The table lists the formation energy, volume per atom and maximum atomic spin moment of 9 crystals of space group Pmm2, calculated with PBE in VASP.

| crystal | formation energy (eV/atom) | volume per atom (Å³) | max. spin moment of an atom (μB) |
|---|---|---|---|
| GdScO3 | -3.242 | 14.5 | 6.8 |
| MnFeNiPt | -0.148 | 13.2 | 3.5 |
| Fe2Ni6Pd3Pt | -0.048 | 12.7 | 3.1 |
| FeCoNi2PdPt3 | -0.098 | 13.6 | 3.1 |
| Fe2Co2Ni7Pt | -0.064 | 11.5 | 2.8 |
| HfV3Mn12 | 0.098 | 12.3 | 2.2 |
| Co2Ni6Pd3Pt | 0.022 | 12.5 | 1.9 |
| CoNiCu2 | 0.054 | 11.4 | 1.7 |
| Zr2HfVN4 | -1.530 | 11.4 | 1.4 |

GdScO3 has the largest maximum atomic spin moment in the table, 6.8 μB. Zr2HfVN4 has the smallest maximum atomic spin moment, 1.4 μB. As a tendency, the volume per atom is larger where the maximum atomic spin moment is larger. Fe2Co2Ni7Pt breaks this tendency: its maximum atomic spin moment is larger than that of Co2Ni6Pd3Pt (2.8 μB against 1.9 μB), yet its volume per atom is smaller (11.5 Å³ against 12.5 Å³). Some of these crystals exist only on paper, and calculations like these do not show which can be made.